Calculated ionisation energy and minimum direct gap for films that contain tin

This table collects calculated values for 12 films that contain tin. The properties shown are ionisation energy and minimum direct gap, and every value comes from r2SCAN calculations in VASP 6.6.1. The atomic positions and cell shapes come from an earlier relaxation with LDA.

| crystal | crystal structure | film | ionisation energy (eV) | minimum direct gap (eV) |
|---|---|---|---|---|
| SiSn(100) | Pmma | 16.6 Å, H-capped | 4.507 | 1.0 |
| NaSnP(11-20) | P6_3mc | 3.8 Å | 3.903 | 0.9 |
| BaSrSnO4(001) | – | 13 Å, Sr at the surface | 4.776 | 3.5 |
| TiSnO4(100) | I-4m2 | 5.7 Å | 6.587 | 2.7 |
| GeSnS2(010) | Cm | 5.8 Å | 4.239 | 0.5 |
| GeSn(10-10) | wurtzite | 11.1 Å, H-capped | 4.475 | 0.9 |
| ZrSnS4(110) | Imma | 7.6 Å | 6.351 | 1.3 |
| MgSnO3(0001) | R-3 | 18.6 Å | 6.312 | 3.9 |
| BaSnPbO4(001) | – | 13 Å, Pb at the surface | 5.264 | 3.3 |
| Sn2Pb3S5(001) | – | 15 Å, Sn at the surface | 4.588 | 0.7 |
| SnPb2TeSe2(110) | I4/mmm | 9.2 Å | 3.994 | 0.4 |
| SnO2(100) | I4_1/amd | 4.0 Å | 7.661 | 2.4 |

- Among these crystals, the minimum direct gap is largest for MgSnO3(0001), where it reaches 3.9 eV. It is smallest for SnPb2TeSe2(110), at 0.4 eV.
- There is a tendency in the table: where the ionisation energy is higher, the minimum direct gap is usually larger as well. It is a tendency, not a strict law, so some crystals may not follow it.
- One exception is given by ZrSnS4(110) and BaSrSnO4(001), with values of ionisation energy of 6.351 eV and 4.776 eV and values of minimum direct gap of 1.3 eV and 3.5 eV. Here the crystal with the higher ionisation energy, ZrSnS4(110), has the smaller minimum direct gap.
- Looking only at the ionisation energy, we could hardly tell ZrSnS4(110) (6.351 eV) from MgSnO3(0001) (6.312 eV). Their minimum direct gap, however, is clearly different, with 1.3 eV for ZrSnS4(110) and 3.9 eV for MgSnO3(0001).
- We can split the table into two groups. The 5 crystals that contain oxygen have an average minimum direct gap of 3.2 eV, and the other crystals average 0.8 eV.